# Volume per atom and density of crystals of space group P3m1 that contain yttrium

This table holds the volume per atom and density of 8 crystals of space group P3m1 that contain yttrium. The numbers come from MACE-MPA-0 calculations run in MACE. The mean atomic mass does not come from the calculations. You can get it from the formula alone.

| crystal | mean atomic mass (u) | volume per atom (Å³) | density (g/cm³) |
|---|---|---|---|
| YScInN3 | 48.5 | 13.106 | 6.138 |
| YScGaN3 | 40.9 | 11.895 | 5.715 |
| LaY | 113.9 | 34.910 | 5.418 |
| LaYAl2O6 | 37.8 | 12.019 | 5.219 |
| Y2GaN3 | 48.3 | 16.286 | 4.920 |
| Y2AlInN4 | 47.0 | 15.988 | 4.877 |
| YScAlN3 | 33.8 | 11.554 | 4.859 |
| YGaSb2 | 100.5 | 35.437 | 4.711 |

Of all crystals in the table, YGaSb2 has the largest volume per atom (35.437 Å³). YScAlN3 has the smallest volume per atom (11.554 Å³). Crystals with a larger volume per atom tend to have a higher mean atomic mass as well. Compare LaYAl2O6 (volume per atom 12.019 Å³, mean atomic mass 37.8 u) with YScGaN3 (volume per atom 11.895 Å³, mean atomic mass 40.9 u). LaYAl2O6 has the larger volume per atom, yet the lower mean atomic mass. In the series YScAlN3 11.554 Å³, YScGaN3 11.895 Å³, YScInN3 13.106 Å³, one element is replaced by the next one down its group. Each time, the volume per atom increases. 5 crystals in the table contain nitrogen. Their mean volume per atom is 13.766 Å³. For the others, the mean is 27.455 Å³.